Volume per atom and density of crystals of space group P4/mmm

The table lists the volume per atom and density of 9 crystals of space group P4/mmm, calculated with optB88-vdW in CP2K 2026.2. The mean atomic mass is not a calculated result but follows from the formula.

| crystal | volume per atom (Å³) | mean atomic mass (u) | density (g/cm³) |
|---|---|---|---|
| WMo3 | 16.0 | 117.9 | 12.24 |
| ZnRu2Sn | 15.7 | 96.6 | 10.24 |
| HfTiC2 | 11.5 | 62.6 | 9.07 |
| TaNbP2 | 16.4 | 84.0 | 8.48 |
| VWSi2Ge2 | 14.5 | 72.7 | 8.30 |
| La2PTe | 31.2 | 109.1 | 5.80 |
| BaSrO2 | 19.7 | 64.2 | 5.42 |
| Sn2TeS | 30.6 | 99.3 | 5.39 |
| MgCdS2 | 19.8 | 50.2 | 4.20 |

Values of volume per atom range from 11.5 Å³ for HfTiC2 to 31.2 Å³ for La2PTe. Where the volume per atom is larger, the density is mostly lower.

Compare WMo3 with HfTiC2: the volume per atom is 16.0 Å³ against 11.5 Å³, so larger for WMo3, while the density of WMo3 is higher, 12.24 g/cm³ against 9.07 g/cm³. WMo3 ends up denser than HfTiC2 even with its larger volume per atom. The reason is its heavier atoms, 117.9 u against 62.6 u on average, since density is mean atomic mass over volume per atom. Another exception is La2PTe. Although it has a larger volume per atom than MgCdS2 (31.2 Å³ compared with 19.8 Å³), its density of 5.80 g/cm³ is higher than the 4.20 g/cm³ found for MgCdS2. Density equals mean atomic mass over volume per atom. La2PTe has more room per atom than MgCdS2, but its atoms average 109.1 u against 50.2 u, which is enough to make it the denser of the two.